Here we give calculated formation energy, volume per atom and net spin moment per atom for 6 crystals that contain vanadium. All values come from rSCAN runs in VASP.

| crystal | formation energy (eV/atom) | volume per atom (Å³) | net moment per atom (μB) |
|---|---|---|---|
| VWSb2 (P-6m2) | 0.340 | 19.4 | 0.3 |
| VPtSi (half-Heusler) | −0.536 | 16.2 | 0.3 |
| VPt (CsCl type) | −0.378 | 15.1 | 1.3 |
| VRh (CsCl type) | −0.295 | 13.9 | 1.0 |
| VSnO4 (Pnc2) | −2.235 | 10.8 | 0.2 |
| V2Si2O7 (Fd-3m) | −2.820 | 8.6 | 0.4 |

Comparing net spin moment per atom with formation energy across the table reveals no clear pattern.